### Volume per atom and density for crystals of space group Pm-3m

Below are volume per atom and density for 14 crystals of space group Pm-3m. The values were computed with PBE+D3(BJ), using VASP 6.6.1. Mean atomic mass is fixed by the formula and is not a calculated quantity.

```
crystal  volume per atom (Å³)  mean atomic mass (u)  density (g/cm³)
Na3TeH                  20.03                  39.5             3.28
Au                      19.98                 197.0            16.37
Li3HSe                  11.21                  20.2             2.99
Br                      30.02                  79.9             4.42
Ca3AsP                  29.19                  45.2             2.57
Mn3AgN                  12.35                  57.3             7.71
Na3HSe                  17.47                  29.8             2.83
LaB6                    10.01                  29.1             4.83
Ti3AlC                  14.10                  36.5             4.30
Mo                      16.75                  96.0             9.51
C4F                     10.39                  13.4             2.14
Li3TeH                  13.48                  29.9             3.68
HCl4                    16.88                  28.6             2.81
CaB6                     9.97                  15.0             2.50
```

Crystals with a higher mean atomic mass mostly have a larger volume per atom as well. Mn3AgN and Na3HSe depart from this. The mean atomic mass of Mn3AgN is higher (57.3 u against 29.8 u), but its volume per atom is smaller (12.35 Å³ against 17.47 Å³).